## Longitudinal speed of sound, shear modulus, Poisson's ratio and elastic constant C11 for a set of crystals that contain tellurium

The table below lists the longitudinal speed of sound, shear modulus, Poisson's ratio and elastic constant C11 of 8 crystals that contain tellurium. All values were calculated with PET-MAD-S 1.6 in UPET 0.3.1.

```
crystal	structure	longitudinal speed of sound (km/s)	shear modulus (GPa)	Poisson's ratio	C11 (GPa)
Hg4Te3Se	P-4m2	2.66	10.94	0.37	60
Hg4Te2SeS	P3m1	2.74	11.61	0.37	57
Ga2TeSe2	I4_1md	3.22	18.72	0.21	59
ZnSnTeSe	P4/mmm	3.79	29.36	0.26	105
Ga2TeS2	I4_1md	3.82	22.77	0.21	66
Cd2HgTeS2	P3m1	3.36	14.90	0.36	72
B2TeS2	I4_1md	6.17	64.88	0.15	172
ZnTe	rock salt	3.79	31.73	0.26	103
```

Among these crystals, 3 contain mercury. Their mean Poisson's ratio is 0.37, while the rest have a mean Poisson's ratio of 0.22. Looking down the table, you will see that a lower Poisson's ratio mostly comes with a higher longitudinal speed of sound, although not in every case. A case that breaks the pattern is ZnSnTeSe. Its longitudinal speed of sound of 3.79 km/s is higher than the 3.22 km/s of Ga2TeSe2, and yet its Poisson's ratio, at 0.26, is higher than the 0.21 of Ga2TeSe2.